Here we compare 8 films with (010) faces. For each one the table gives the mean nearest-neighbour distance, work function, surface energy and maximum atomic spin moment. The values come from PBE calculations in the unnamed code.

```
crystal        crystal structure    film  mean nearest-neighbour distance (Å)  work function (eV)  surface energy (J/m²)  max. spin moment of an atom (μB)
CrSb2(010)                  Pnnm   6.9 Å                                 2.76               4.667                    0.7                              3.34
Co9Cu(010)                  Amm2  12.5 Å                                 2.44               4.463                    2.5                              1.93
Fe5Co(010)                  Cmmm   6.0 Å                                 2.44               4.843                    2.4                              2.72
Al6CoIr5(010)               Cmmm   6.4 Å                                 2.55               4.945                    1.9                              0.82
CoAs(010)                   Pnma   3.5 Å                                 2.33               4.907                    0.6                              0.11
TiVO4(010)                Pmn2_1   7.4 Å                                 1.82               4.791                    0.4                              0.82
FeB(010)                    Pnma   8.8 Å                                 1.93               4.845                    3.1                              1.61
MnZnPd4(010)              P2_1/m   6.2 Å                                 2.58               4.646                    1.4                              4.08
```

The maximum atomic spin moment of MnZnPd4(010) is 4.08 μB. This is the largest value here. The smallest value belongs to CoAs(010), at 0.11 μB. The work function and the maximum atomic spin moment tend to move in opposite directions. A larger work function usually goes with a smaller maximum atomic spin moment. An exception is CrSb2(010) against Co9Cu(010). Its work function is larger (4.667 eV against 4.463 eV), yet its maximum atomic spin moment is larger (3.34 μB against 1.93 μB).